Gap between filled and empty levels, change in volume per atom and distance to the site's neighbours across point defects in crystals that contain oxygen

This memo reports gap between filled and empty levels, change in volume per atom and distance to the site's neighbours for 7 point defects in crystals that contain oxygen. All values come from SG4 calculations in VASP.

```
crystal  crystal structure                      defect  gap between filled and empty levels (eV)  change in volume (%)  mean distance to neighbours (Å)
SrO              rock salt  Se-doped, cell of 32 atoms                                       2.9                 4.897                           2.8108
BaTiO3                Amm2   Y-doped, cell of 40 atoms                                       0.0                -2.027                           2.7339
ZrO2                P2_1/c  Ce-doped, cell of 24 atoms                                       2.1                 2.814                           2.2618
MgAl2O4               Cmcm                     4.17% S                                       4.3                 4.364                           2.1876
SrSiO3    cubic perovskite  Sn-doped, cell of 40 atoms                                       2.5                 4.533                           1.9976
ZnSnO3                 R3c  Ge-doped, cell of 40 atoms                                       1.2                -1.896                           1.9481
Al2O3                 R-3c  Co-doped, cell of 70 atoms                                       1.9                -0.042                           1.9193
```

The change in volume per atom ranges from -2.027 % for Y-doped BaTiO3 up to 4.897 % for Se-doped SrO. A larger change in volume per atom usually goes with a larger gap between filled and empty levels in this set. Compare Se-doped SrO and MgAl2O4 with 4.17% S. The change in volume per atom of Se-doped SrO is larger, 4.897 % against 4.364 %, yet its gap between filled and empty levels of 2.9 eV is smaller than the 4.3 eV of MgAl2O4 with 4.17% S.